### Comparison of crystals of space group Pmc2_1 by band gaps

Runs with WC in Quantum ESPRESSO give the band gaps of 7 crystals of space group Pmc2_1 shown below. These calculations use structures relaxed earlier with PBE. The atomic mass column needs no calculation. Each value derives from the formula. With WC, calculated band gaps tend to fall below measured values.

| crystal | band gap (eV) | mean atomic mass (u) |
|---|---|---|
| TaNbAs2O10 | 2.7 | 41.69 |
| Al2AsP | 1.6 | 39.96 |
| Al2SbAs | 0.8 | 62.66 |
| GaInN2 | 0.3 | 53.14 |
| GaInSb2 | 0.0 | 107.02 |
| HfTiSi2 | 0.0 | 70.63 |
| CoNiGe2 | 0.0 | 65.72 |

A higher mean atomic mass mostly comes with a smaller band gap. Compare TaNbAs2O10 with Al2AsP: the mean atomic mass of TaNbAs2O10 is higher at 41.69 u (against 39.96 u), but its band gap of 2.7 eV is larger than the 1.6 eV of Al2AsP.